Aluminium-doped crystals: substitution energy, distance to the site's neighbours and density of states near the Fermi level

We calculated substitution energy, distance to the site's neighbours and density of states near the Fermi level for 16 aluminium-doped crystals with r2SCAN, using the unnamed code. The table gives the results.

```
crystal    crystal structure                      defect  substitution energy (eV)  mean distance to neighbours (Å)  DOS within 0.4 eV of the Fermi level (states/eV per atom)
YB4                   P4/mbm  Al-doped, cell of 40 atoms                     5.202                            1.956                                                      0.122
LiNi2P2               I4/mmm  Al-doped, cell of 25 atoms                     1.776                            2.888                                                      0.453
Ru2B3               P6_3/mmc  Al-doped, cell of 40 atoms                     1.540                            2.324                                                      0.219
La5Pb3              P6_3/mcm  Al-doped, cell of 32 atoms                     1.385                            3.568                                                      0.891
TiPt3             Cu3Au type  Al-doped, cell of 32 atoms                     0.260                            2.762                                                      0.843
TaW3Si8               I4/mmm  Al-doped, cell of 24 atoms                     0.168                            2.648                                                      0.237
TiSiGe                  F222  Al-doped, cell of 36 atoms                     0.122                            2.749                                                      0.368
ScAgSn                 P-62m  Al-doped, cell of 27 atoms                     0.069                            2.766                                                      0.293
Ti4Si5Ge3                 C2  Al-doped, cell of 36 atoms                    -0.023                            2.714                                                      0.362
CaAu2Ge2              I4/mmm  Al-doped, cell of 25 atoms                    -0.489                            2.514                                                      0.322
Ir5Sn7                  I4mm  Al-doped, cell of 36 atoms                    -0.654                            2.927                                                      0.364
BaCu2As2              I4/mmm  Al-doped, cell of 25 atoms                    -0.844                            2.489                                                      0.441
Ti                       hcp  Al-doped, cell of 36 atoms                    -1.006                            2.876                                                      1.104
PtSi                    Pnma  Al-doped, cell of 32 atoms                    -1.072                            2.642                                                      0.233
Ni4Si3Ge                  R3  Al-doped, cell of 32 atoms                    -1.719                            2.451                                                      0.336
GeSn6C5                 P3m1  Al-doped, cell of 36 atoms                    -2.109                            1.941                                                      0.071
```

The distance to the site's neighbours and the density of states near the Fermi level largely follow each other: a larger distance to the site's neighbours usually comes with a higher density of states near the Fermi level. Al-doped ScAgSn departs from this. Its distance to the site's neighbours is larger than that of Al-doped BaCu2As2 (2.766 Å against 2.489 Å), yet its density of states near the Fermi level is lower (0.293 states/eV per atom against 0.441 states/eV per atom). The distance to the site's neighbours of Al-doped TiPt3 (2.762 Å) is close to that of Al-doped Ti4Si5Ge3 (2.714 Å), yet their density of states near the Fermi level differs clearly, 0.843 states/eV per atom against 0.362 states/eV per atom. The 4 crystals that contain titanium have a mean density of states near the Fermi level of 0.669 states/eV per atom, the others one of 0.332 states/eV per atom.

All defects are neutral. Their energies refer to exchange of atoms with the pure elements.